Calculated ionisation energy, band gap and electron affinity of films with (100) faces

The ionisation energy, band gap and electron affinity of 10 films with (100) faces were calculated with PBE+D3 in VASP and are tabulated below. Before these calculations, the structures were relaxed with PBE.

| crystal | crystal structure | film | ionisation energy (eV) | band gap (eV) | electron affinity (eV) |
|---|---|---|---|---|---|
| AlGa2P3(100) | Imm2 | 11.7 Å | 5.5 | 1.2 | 4.216 |
| Al2InAs2P(100) | Imm2 | 8.2 Å | 5.3 | 1.2 | 4.064 |
| Al2AsP(100) | P-4m2 | 13.9 Å | 5.4 | 0.9 | 4.533 |
| AlGaInAs3(100) | Imm2 | 8.3 Å | 5.0 | 1.0 | 3.943 |
| SiO2(100) | P4_12_12 | 7.6 Å | 8.0 | 5.5 | 2.552 |
| SrI2(100) | Pnma | 18.9 Å | 6.3 | 3.8 | 2.426 |
| GaCuS2(100) | Pmn2_1 | 7.5 Å | 5.3 | 1.2 | 4.113 |
| Mg2SnO4(100) | Pbam | 13.0 Å | 6.5 | 1.6 | 4.827 |
| Na4AgCl5(100) | Immm | 8.0 Å | 5.6 | 2.5 | 3.107 |
| Si2PbC3(100) | Imm2 | 6.5 Å | 5.0 | 0.3 | 4.734 |

In most cases the band gap is larger where the ionisation energy is higher. Although the ionisation energy of Al2AsP(100) is higher than that of Al2InAs2P(100) (5.4 eV against 5.3 eV), its band gap is smaller (0.9 eV against 1.2 eV). The 4 crystals that contain aluminium have a mean ionisation energy of 5.3 eV, the others one of 6.1 eV.